Crystals with the cubic perovskite structure and their minimum direct gaps

This table collects calculated minimum direct gaps for 6 crystals with the cubic perovskite structure, obtained with LDA as implemented in PySCF. Structural relaxation preceded the calculations and was done with PBEsol. No calculation is needed for the mean atomic mass, which is determined by the formula.

```
crystal  minimum direct gap (eV)  mean atomic mass (u)
GeSiO3                     2.372                 29.74
GeSnO3                     2.319                 47.87
HfGeO3                     1.754                 59.82
HfPbO3                     2.217                 86.74
RbGeI3                     0.209                107.76
CsGeI3                     0.276                117.25
```

The minimum direct gap ranges from 0.209 eV for RbGeI3 to 2.372 eV for GeSiO3. On the whole, the mean atomic mass runs against the minimum direct gap, with a larger minimum direct gap usually accompanied by a lower mean atomic mass. Compared with HfGeO3, HfPbO3 has the larger minimum direct gap (2.217 eV against 1.754 eV), but its mean atomic mass, 86.74 u, is higher than the 59.82 u of HfGeO3.